Values of minimum direct gaps for crystals that contain sulfur

Calculations with RPBE in SIESTA yield the minimum direct gaps of the 13 crystals that contain sulfur in the table. Structural relaxation had been carried out separately, with PBE. The mean atomic mass is not a result of the calculations but follows from the formula.

```
crystal	mean atomic mass (u)	minimum direct gap (eV)
AlGaS3 (C2/m)	38.58	1.373
Zr3HfS8 (P-42m)	59.05	0.951
LuAlS3 (C2/m)	59.63	1.905
Na2In2S3 (C2/m)	53.11	1.543
LaTa2AlS8 (Cm)	65.36	1.020
Pb6SeS5 (P-3m1)	123.54	0.602
Mg2ZnCdS4 (P3m1)	44.33	2.219
Li4TiS3O (Cmc2_1)	20.87	1.940
Zn5Se2S3 (R3m)	58.10	1.777
Li4GeS3O (Cmc2_1)	23.62	2.121
Li4SnS3O (Cmc2_1)	28.74	1.796
Cd5Se4S (R3m)	91.00	0.808
ZnS (P6_3mc)	48.72	2.489
```

On the whole, the minimum direct gap falls as the mean atomic mass rises, though not in every case. A counterexample is LuAlS3, whose mean atomic mass of 59.63 u is higher than the 38.58 u of AlGaS3, while its minimum direct gap, 1.905 eV, is larger than the 1.373 eV found for AlGaS3. Zr3HfS8 and LuAlS3 have nearly the same mean atomic mass, 59.05 u and 59.63 u, but clearly different values of minimum direct gap, 0.951 eV and 1.905 eV. Of the crystals listed, ZnS has the largest minimum direct gap, at 2.489 eV, and Pb6SeS5 the smallest minimum direct gap, at 0.602 eV. Such calculations leave open whether each crystal here can actually be made, and a few are known only on paper.